**Table of surface energy, work function and mean nearest-neighbour distance for films with (001) faces**

For 9 films with (001) faces, the surface energy, work function and mean nearest-neighbour distance were calculated with PBE using Quantum ESPRESSO, and the results are given in the following table.

| crystal | crystal structure | film | surface energy (J/m²) | work function (eV) | mean nearest-neighbour distance (Å) |
|---|---|---|---|---|---|
| Zr2HfN3(001) | Immm | 9.7 Å | 2.44 | 2.8 | 2.21 |
| Nb5CN4(001) | I4/m | 4.4 Å | 1.12 | 3.2 | 2.15 |
| LaAs(001) | rock salt | 12.4 Å | 0.56 | 3.7 | 3.04 |
| ZrTe(001) | Pnma | 7.0 Å | 0.74 | 3.8 | 2.90 |
| In(001) | fcc | 21.6 Å | 0.33 | 3.9 | 3.36 |
| MoSi(001) | P2_13 | 9.8 Å | 2.19 | 4.1 | 2.50 |
| In3Ru(001) | P4_2/mnm | 7.4 Å | 1.23 | 4.1 | 2.71 |
| Sn(001) | I4_1/amd | 4.0 Å | 0.45 | 4.4 | 2.99 |
| V2B3(001) | Cmcm | 6.0 Å | 3.68 | 4.8 | 1.92 |

Crystals with a larger mean nearest-neighbour distance tended to have a lower surface energy. This tendency did not hold for MoSi(001) and Nb5CN4(001). Although MoSi(001) had the larger mean nearest-neighbour distance (2.50 Å against 2.15 Å), its surface energy of 2.19 J/m² was higher than the 1.12 J/m² of Nb5CN4(001). The highest surface energy in the table was that of V2B3(001) (3.68 J/m²), and the lowest was that of In(001) (0.33 J/m²).